**Properties of crystals that contain nickel: basal-plane product of resistivity and mean free path, density of states near the Fermi level and mean nearest-neighbour distance**

Listed here are 6 crystals that contain nickel with their basal-plane product of resistivity and mean free path, density of states near the Fermi level and mean nearest-neighbour distance. The values were calculated with PBEsol, using the unnamed code. The mean atomic mass requires no calculation beyond the formula itself.

```
crystal            basal-plane product of resistivity and mean free path (×10⁻¹⁶ Ω m²)  DOS within 0.2 eV of the Fermi level (states/eV per atom)  mean nearest-neighbour distance (Å)  mean atomic mass (u)
NiAgRu2 (P4/mmm)                                                                 4.855                                                       1.29                               2.5822                  92.2
TaAlNiCu (P4mm)                                                                  6.019                                                       0.70                               2.5219                  82.5
AlNi (P4/mmm)                                                                    7.352                                                       0.41                               2.4788                  42.8
CoNiGe2 (P4/mmm)                                                                 9.133                                                       0.71                               2.5059                  65.7
LaNi2Si2 (I4/mmm)                                                               12.129                                                       0.76                               2.4866                  62.5
ZrNiGe (P6_3mc)                                                                 44.049                                                       0.27                               2.4861                  74.2
```

At one end of the range stands ZrNiGe, with a basal-plane product of resistivity and mean free path of 44.049 ×10⁻¹⁶ Ω m². At the other stands NiAgRu2, with 4.855 ×10⁻¹⁶ Ω m². A larger basal-plane product of resistivity and mean free path generally goes with a smaller mean nearest-neighbour distance in this table, with some exceptions. The tendency does not hold for LaNi2Si2 and AlNi. With a basal-plane product of resistivity and mean free path of 12.129 ×10⁻¹⁶ Ω m², LaNi2Si2 exceeds AlNi (7.352 ×10⁻¹⁶ Ω m²), while its mean nearest-neighbour distance of 2.4866 Å is larger than the 2.4788 Å of AlNi.